### Work function and density of states near the Fermi level of films that contain germanium

This table lists the work function and density of states near the Fermi level of 6 films that contain germanium, calculated with r2SCAN in GPAW 26.7.0. Structural relaxation was carried out separately, with LDA, before the properties were computed.

| crystal | crystal structure | film | work function (eV) | DOS within 0.2 eV of the Fermi level (states/eV per atom) |
|---|---|---|---|---|
| Hf10Si3Ge2(101) | – | 10 Å, Ge at the surface | 3.451 | 0.526 |
| HfGe2(001) | Cmcm | 3.7 Å | 4.379 | 0.716 |
| Ti2Al3Ge(001) | – | 12 Å, Ge at the surface | 3.844 | 0.475 |
| Si2GeC(11-20) | R3m | 10.0 Å | 4.566 | 0.264 |
| TiSiGe(010) | C2/c | 8.3 Å | 4.522 | 0.491 |
| PtIrGe2(010) | Pmn2_1 | 11.0 Å | 4.933 | 0.461 |

- Crystals with a higher density of states near the Fermi level tend to have a smaller work function, although the relation is not strict.
- The tendency does not hold for HfGe2(001) and Hf10Si3Ge2(101). Although the density of states near the Fermi level of HfGe2(001) is higher (0.716 states/eV per atom compared with 0.526 states/eV per atom), its work function, 4.379 eV, is larger than that of Hf10Si3Ge2(101), 3.451 eV.
- Of the crystals listed, HfGe2(001) has the highest density of states near the Fermi level (0.716 states/eV per atom) and Si2GeC(11-20) the lowest (0.264 states/eV per atom).